**Calculated electron affinity, ionisation energy and minimum direct gap of films that contain cadmium**

The table lists the electron affinity, ionisation energy and minimum direct gap of 7 films that contain cadmium. All values were calculated with PBE in GPAW with local orbitals. These calculations start from structures relaxed with PBEsol.

| crystal | crystal structure | film | electron affinity (eV) | ionisation energy (eV) | minimum direct gap (eV) |
|---|---|---|---|---|---|
| CdSnAs2(110) | I-42d | 6.5 Å | 4.6 | 4.87 | 0.6 |
| CaCd2Sb2(0001) | – | 8 Å, Cd at the surface | 3.4 | 4.14 | 0.8 |
| CdGeAsP(11-20) | R3m | 4.1 Å | 4.2 | 5.36 | 1.2 |
| Cd2AsI(11-20) | R3m | 6.7 Å | 3.7 | 5.19 | 1.5 |
| CdPbTe2(11-20) | R-3m | 4.4 Å | 3.7 | 4.77 | 1.5 |
| Cd2TeSe(11-20) | P3m1 | 8.9 Å | 3.9 | 5.56 | 1.6 |
| ZnCdSe2(11-20) | P3m1 | 4.1 Å | 3.3 | 5.91 | 2.6 |

The minimum direct gap is largest for ZnCdSe2(11-20), with 2.6 eV. It is smallest for CdSnAs2(110), with 0.6 eV. The table shows a link between the two properties. A larger minimum direct gap mostly comes with a higher ionisation energy. CdPbTe2(11-20) and CdGeAsP(11-20) go against this tendency. The minimum direct gap of CdPbTe2(11-20) is larger, 1.5 eV against 1.2 eV. Yet its ionisation energy is lower, 4.77 eV against 5.36 eV.